Results for point defects in crystals that contain niobium (defect formation energy and outward shift of the neighbours)

For this table I ran MACE 0.3.16 with MACE-MPA-0 on 10 point defects in crystals that contain niobium and took their defect formation energy and outward shift of the neighbours from the output.

| crystal | crystal structure | defect | defect formation energy (eV) | mean outward shift of neighbours (Å) |
|---|---|---|---|---|
| TiTaNb2C4 | P2/m | Ta vacancy, cell of 31 atoms | 5.488 | 0.1 |
| TaNbC2 | P-6m2 | Nb vacancy, cell of 31 atoms | 4.435 | 0.1 |
| Nb2W3 | Fmmm | W vacancy (8-fold site), cell of 34 atoms | 3.654 | 0.0 |
| NbMn2Al | Heusler | Nb vacancy, cell of 31 atoms | 3.233 | -0.1 |
| NbMo | Cmm2 | Nb vacancy (site 1 of 3), cell of 23 atoms | 3.195 | 0.0 |
| Nb2O5 | – | Nb vacancy (5-fold site), sheet, cell of 27 atoms | 2.685 | 0.5 |
| Nb2MoN3 | P-6m2 | Nb vacancy, cell of 23 atoms | 2.200 | 0.0 |
| ZrHfNbN3 | Imm2 | Nb-on-Hf antisite, cell of 30 atoms | 1.615 | 0.1 |
| NbAlO4 | Pbcn | Nb-on-Al antisite, cell of 48 atoms | 0.760 | 0.1 |
| NaLiNb2O6 | R3 | Li-on-Na antisite, cell of 40 atoms | -0.226 | -0.1 |

- The Ta vacancy in TiTaNb2C4 comes out on top in defect formation energy at 5.488 eV, while the Li-on-Na antisite in NaLiNb2O6 sits at the bottom with -0.226 eV.
- There is no pattern I can make out linking defect formation energy to outward shift of the neighbours for these crystals.
- Split by whether they contain oxygen, the crystals give mean defect formation energies of 1.073 eV (those 3) and 3.403 eV (the rest).

For the defect energies, atoms are exchanged with the pure elements, and the defects carry no charge.